This table gives the band gaps of 6 crystals of space group I4/mmm that contain oxygen. The values are results of calculations with rSCAN in VASP. A prior relaxation with PBE provided the crystal structures. The mean atomic mass is not a result of the calculations. It follows directly from the formula.

| crystal | mean atomic mass (u) | band gap (eV) |
|---|---|---|
| Si2P2O | 27 | 0.0 |
| Sc2TeO2 | 50 | 0.3 |
| La2MgO4 | 52 | 2.9 |
| Lu2MgO4 | 63 | 3.9 |
| Si2Sb2O | 63 | 0.0 |
| Si2Bi2O | 98 | 0.0 |

Here the mean atomic mass does not follow the band gap in any clear way.